Listed below are c-axis lattice thermal conductivity at 300 K, minimum optical phonon frequency and formation energy for 7 crystals of space group P3m1. None of the values is measured, since all come from r2SCAN calculations in the unnamed plane-wave code.

```
crystal     c-axis lattice thermal conductivity at 300 K (W/(m K))  min. optical phonon at Γ (cm⁻¹)  formation energy (eV/atom)
Mg2Zn2TeS3                                                    4.07                               40                      -1.090
Zn5HgSe2S4                                                    0.98                               24                      -0.803
Zn6Te3Se2S                                                    5.76                               29                      -0.677
Al2In4As5P                                                   12.62                               32                      -0.444
In6As5P                                                      20.56                               29                      -0.385
Al2GaInSb4                                                   11.24                               33                      -0.228
Si7Ge5                                                       32.23                               52                       0.030
```

The data show a tendency for the c-axis lattice thermal conductivity at 300 K and the formation energy to move together. A crystal with a higher c-axis lattice thermal conductivity at 300 K mostly has a higher formation energy. A counterexample is found in Mg2Zn2TeS3 and Zn5HgSe2S4. With 4.07 W/(m K) against 0.98 W/(m K), Mg2Zn2TeS3 has the higher c-axis lattice thermal conductivity at 300 K. With -1.090 eV/atom against -0.803 eV/atom, its formation energy is still lower than that of Zn5HgSe2S4. The formation energy ranges from -1.090 eV/atom for Mg2Zn2TeS3 to 0.030 eV/atom for Si7Ge5. The 3 crystals that contain sulfur have a mean formation energy of -0.857 eV/atom. The remaining crystals average -0.257 eV/atom.